# Calculated values: mean nearest-neighbour distance, maximum atomic spin moment and formation energy of crystals of three elements

Calculations with LDA in VASP supplied the mean nearest-neighbour distance, maximum atomic spin moment and formation energy of the 6 crystals of three elements shown in the table.

| crystal | structure | mean nearest-neighbour distance (Å) | max. spin moment of an atom (μB) | formation energy (eV/atom) |
|---|---|---|---|---|
| GdScO3 | P3m1 | 2.14 | 6.8 | -3.83 |
| Cs2FeS2 | Ibam | 2.68 | 3.0 | -0.94 |
| FeCoNi2 | Cm | 2.41 | 2.4 | 0.00 |
| NbCrN2 | R-3m | 2.07 | 1.7 | -1.05 |
| InMoO4 | Cmmm | 1.96 | 0.8 | -2.10 |
| Co3RuSi4 | R3 | 2.29 | 0.1 | -0.70 |

A larger mean nearest-neighbour distance tends to go with a higher formation energy, although not in every case. GdScO3 has a larger mean nearest-neighbour distance than NbCrN2 (2.14 Å against 2.07 Å), yet its formation energy is lower, at -3.83 eV/atom against -1.05 eV/atom.